Crystals of space group Amm2 and their bulk modulus, Debye temperature, longitudinal speed of sound and Young's modulus

Below you'll find the bulk modulus, Debye temperature, longitudinal speed of sound and Young's modulus of 14 crystals of space group Amm2. Everything was calculated in LAMMPS at the rigid-ion Morse level.

| crystal | bulk modulus (GPa) | elastic Debye temperature (K) | longitudinal speed of sound (km/s) | Young's modulus (GPa) |
|---|---|---|---|---|
| ZrTiAl4O10 | 201.07 | 682.4 | 8.8 | 212.5 |
| MgTiGeO5 | 170.71 | 655.1 | 8.2 | 209.9 |
| MgZnGe4O10 | 186.24 | 619.5 | 7.6 | 229.0 |
| Li8TiGeO8 | 107.39 | 588.2 | 7.6 | 107.7 |
| BaCaZr2O6 | 150.17 | 572.8 | 7.2 | 233.2 |
| Sr2ZrSnO6 | 168.23 | 566.7 | 7.2 | 244.9 |
| MgGeSnO5 | 172.21 | 559.8 | 7.3 | 199.3 |
| ZnSiO3 | 115.97 | 551.3 | 7.2 | 143.6 |
| BaCaSn2O6 | 140.53 | 514.8 | 6.4 | 215.6 |
| MgZnSn4O10 | 147.88 | 493.7 | 6.5 | 183.0 |
| BaSiO3 | 91.90 | 428.1 | 5.5 | 126.7 |
| Ba3SrZr2O8 | 112.20 | 402.6 | 5.7 | 142.3 |
| Ba3SrSn2O8 | 101.76 | 367.7 | 5.1 | 128.6 |
| BaSrZn2O4 | 90.88 | 348.0 | 4.9 | 101.9 |

The highest Young's modulus in the table belongs to Sr2ZrSnO6, at 244.9 GPa, and the lowest to BaSrZn2O4, at 101.9 GPa. In most cases, a crystal with a higher bulk modulus also has a higher Young's modulus. One exception is ZrTiAl4O10 against Sr2ZrSnO6: ZrTiAl4O10 has the higher bulk modulus (201.07 GPa versus 168.23 GPa), but its Young's modulus is lower, 212.5 GPa versus 244.9 GPa. Of the crystals listed, 4 contain zirconium. Their Young's modulus averages 208.2 GPa, against 164.5 GPa for the remaining ones.